# On the lattice parameter a, phonon-limited resistivity at 300 K and electron–phonon coupling constant of crystals of space group P-31m that contain nitrogen

The following table gives the lattice parameter a, phonon-limited resistivity at 300 K and electron–phonon coupling constant of 7 crystals of space group P-31m that contain nitrogen. Every value in it was calculated with r2SCAN in the unnamed plane-wave code.

| crystal | a (Å) | resistivity from phonons at 300 K (μΩ cm) | electron–phonon coupling λ |
|---|---|---|---|
| Mo2N | 5.1350 | 56 | 1.1 |
| Ti2N | 5.1599 | 105 | 0.6 |
| Nb2N | 5.2992 | 33 | 0.4 |
| Ta2N | 5.2899 | 30 | 0.4 |
| V6CN2 | 4.9176 | 31 | 0.4 |
| Ta6CN2 | 5.3260 | 28 | 0.4 |
| Nb6CN2 | 5.3411 | 26 | 0.3 |

If we sort the table by lattice parameter a, V6CN2 comes at one end with 4.9176 Å and Nb6CN2 at the other with 5.3411 Å. If I compare two crystals from the table, the one with the higher phonon-limited resistivity at 300 K more often than not has the smaller lattice parameter a.

Compare Ti2N and V6CN2. The phonon-limited resistivity at 300 K is 105 μΩ cm for Ti2N and 31 μΩ cm for V6CN2, the lattice parameter a 5.1599 Å and 4.9176 Å. Here the crystal with the higher phonon-limited resistivity at 300 K has the larger lattice parameter a, contrary to the trend. Along V6CN2 4.9176 Å, Nb6CN2 5.3411 Å, Ta6CN2 5.3260 Å, as the changing element moves down its group, the lattice parameter a shows no steady rise or fall.